# Calculated values of density and mean nearest-neighbour distance for crystals of space group Cm

The following table reports calculated density and mean nearest-neighbour distance for 10 crystals of space group Cm, obtained with PBEsol in VASP. Unlike the other columns, the mean atomic mass does not result from the calculations and is obtained from the formula alone.

```
crystal      density (g/cm³)  mean nearest-neighbour distance (Å)  mean atomic mass (u)
CdHg2S3                  6.7                                2.537                   102
La3Al2Ga2Cl              5.7                                2.773                    81
Al4GaSb5                 4.5                                2.662                    79
AlCuAg2                  8.6                                2.596                    77
GaInAsP                  5.0                                2.432                    73
Cd3Cu3SeS5               5.1                                2.323                    64
Al4Ni4CuIr               8.3                                2.449                    60
Ca2Si2P3Br3              3.2                                2.476                    47
Co8Si7Ge                 6.7                                2.264                    46
Si4PbC5                  5.4                                1.913                    38
```

Of all entries, the mean nearest-neighbour distance is largest for La3Al2Ga2Cl, at 2.773 Å, and smallest for Si4PbC5, at 1.913 Å. For the majority of entries, a crystal whose mean atomic mass is higher than that of another also has a larger mean nearest-neighbour distance. For CdHg2S3 and Al4GaSb5 the trend is reversed: CdHg2S3 has the higher mean atomic mass of the two (102 u against 79 u), while its mean nearest-neighbour distance is smaller (2.537 Å against 2.662 Å).